## Crystals of space group Immm that contain iron: formation energy, net spin moment per atom outside the frozen 4f shells and volume per atom

For each of 13 crystals of space group Immm that contain iron, formation energy, net spin moment per atom outside the frozen 4f shells and volume per atom are given. These were obtained with PBE, run in VASP 6.6.1.

| crystal | formation energy (eV/atom) | net moment per atom, without frozen 4f (μB) | volume per atom (Å³) |
|---|---|---|---|
| Ho3Fe2Rh2Ge4 | −0.634 | 0.298 | 18.33 |
| DyFeSi2 | −0.581 | 0.000 | 16.43 |
| SrTm2Fe6As6 | −0.552 | 0.000 | 16.17 |
| Er9Fe10Ge10 | −0.546 | 0.000 | 17.26 |
| Er3Fe4Ge4 | −0.497 | 0.000 | 16.98 |
| PrTbFe2Si4 | −0.473 | 0.163 | 17.34 |
| TbGa6Fe6 | −0.311 | 0.845 | 14.27 |
| SmGa6Fe6 | −0.297 | 0.855 | 14.42 |
| Tb8Fe5B12 | −0.173 | 0.000 | 13.85 |
| Dy6AlFe2 | −0.131 | 0.216 | 24.80 |
| SmV2Fe10 | −0.050 | 1.285 | 13.03 |
| TmFe10Mo2 | −0.020 | 1.396 | 13.13 |
| DyCr2Fe10 | −0.001 | 1.326 | 12.61 |

Averaged over the 3 crystals that contain germanium, the net spin moment per atom outside the frozen 4f shells is 0.099 μB. Over the remaining crystals it is 0.609 μB. A larger net spin moment per atom outside the frozen 4f shells mostly goes with a higher formation energy here. Compare Ho3Fe2Rh2Ge4 (net spin moment per atom outside the frozen 4f shells 0.298 μB, formation energy −0.634 eV/atom) with Tb8Fe5B12 (net spin moment per atom outside the frozen 4f shells 0.000 μB, formation energy −0.173 eV/atom). Ho3Fe2Rh2Ge4 has the larger net spin moment per atom outside the frozen 4f shells, yet the lower formation energy.